This table holds the band gap and formation energy of 7 crystals of space group P-3m1 that contain oxygen. The numbers come from PBE calculations run in SIESTA. The mean atomic mass does not come from the calculations. You can get it from the formula alone.

```
crystal      mean atomic mass (u)  band gap (eV)  formation energy (eV/atom)
K3LiCr2O8                    25.4            2.9                      −2.207
Zr2TiO6                      36.3            1.9                      −3.232
Y2O3                         45.2            4.1                      −3.615
Cu2GeSnO4                    47.8            0.0                      −0.783
Ba3Mn4PbO12                  51.5            0.6                      −2.150
ZrHfTaO6                     60.7            0.0                      −3.080
La2O3                        65.2            3.8                      −3.488
```

Compare the band gap and formation energy columns. Mostly, where the band gap is larger, the formation energy is lower. Not all crystals follow it. Ba3Mn4PbO12 has a larger band gap than ZrHfTaO6, 0.6 eV versus 0.0 eV. Its formation energy, however, is higher: −2.150 eV/atom versus −3.080 eV/atom.

Some of these crystals are known only on paper. These calculations do not tell us which ones can be made.